Calculated minimum optical phonon frequency and transverse speed of sound for crystals of three elements

This entry collects minimum optical phonon frequency and transverse speed of sound of 11 crystals of three elements, each obtained with PET-OMat-S in UPET 0.3.1.

```
crystal	structure	min. optical phonon at Γ (cm⁻¹)	transverse speed of sound (km/s)
TiNbN	P3m1	162	3.6
Y2CN	R-3m	137	3.7
Fe2Co3Pd3	P4mm	111	2.7
LiAl3Ni12	P4/mmm	87	3.2
Ga3P2N	P3m1	71	3.4
ZrRuSb	P31m	65	2.5
TiNb2Mo3	P4/mmm	58	1.7
Fe3Pd4Pt	Pmmm	56	2.4
MgCd2Te3	P3m1	26	1.6
Cd5Te2S3	R3m	22	1.7
HfAu2S3	Cc	17	0.8
```

In general, the transverse speed of sound is higher where the minimum optical phonon frequency is higher. The tendency does not hold for Fe2Co3Pd3 and Ga3P2N. With a higher minimum optical phonon frequency (111 cm⁻¹ against 71 cm⁻¹), Fe2Co3Pd3 still has a lower transverse speed of sound (2.7 km/s against 3.4 km/s). The 3 crystals that contain nitrogen have a mean minimum optical phonon frequency of 123 cm⁻¹, the others one of 55 cm⁻¹.